The table below lists the density, shear modulus and transverse speed of sound of 16 crystals of space group P3m1 that contain tin, as calculated with MACE-MPA-0 in MACE.

```
crystal      density (g/cm³)  shear modulus (GPa)  transverse speed of sound (km/s)
Si7GeSnC7               4.01                 86.0                              4.63
Si2Ge2SnC               4.61                 34.4                              2.73
Hf2SnPb3O9              9.45                 64.8                              2.62
Si7Sn5                  4.16                 26.6                              2.53
Si3GeSn2                4.26                 26.4                              2.49
Co3Ni4Sn4               9.17                 35.4                              1.96
MnSnPN                  5.41                 17.7                              1.81
CuPdSn2                 8.42                 23.0                              1.65
InAuPd2Sn              10.66                 23.4                              1.48
CuPdSnBi                9.71                 21.2                              1.48
Ge7Sn2Pb3               6.39                 13.4                              1.45
InCu3Au3Sn5             9.55                 17.5                              1.35
AuPdSnBi               11.16                 18.3                              1.28
PtSnPbC                10.28                 16.7                              1.27
CuAgAu4Sn6              9.99                 15.0                              1.23
Ta4PtSnC4              11.50                 10.9                              0.98
```

Looking at the density column, Ta4PtSnC4 stands at the top with 11.50 g/cm³, whereas Si7GeSnC7, at 4.01 g/cm³, has the lowest density of the table. Across the table, crystals with a higher density mostly have a lower transverse speed of sound, although the link is not strict. Not every pair fits the tendency. The density of Hf2SnPb3O9 (9.45 g/cm³) is higher than that of MnSnPN (5.41 g/cm³), but the transverse speed of sound of Hf2SnPb3O9, 2.62 km/s, is higher than the 1.81 km/s found for MnSnPN. The comparison of InAuPd2Sn with InCu3Au3Sn5 gives another exception. Although the density of InAuPd2Sn is higher at 10.66 g/cm³, against 9.55 g/cm³ for InCu3Au3Sn5, its transverse speed of sound of 1.48 km/s is higher than the 1.35 km/s found for InCu3Au3Sn5. Averaged over the 4 crystals that contain silicon, the density is 4.26 g/cm³. For the rest of the table the mean is 9.31 g/cm³.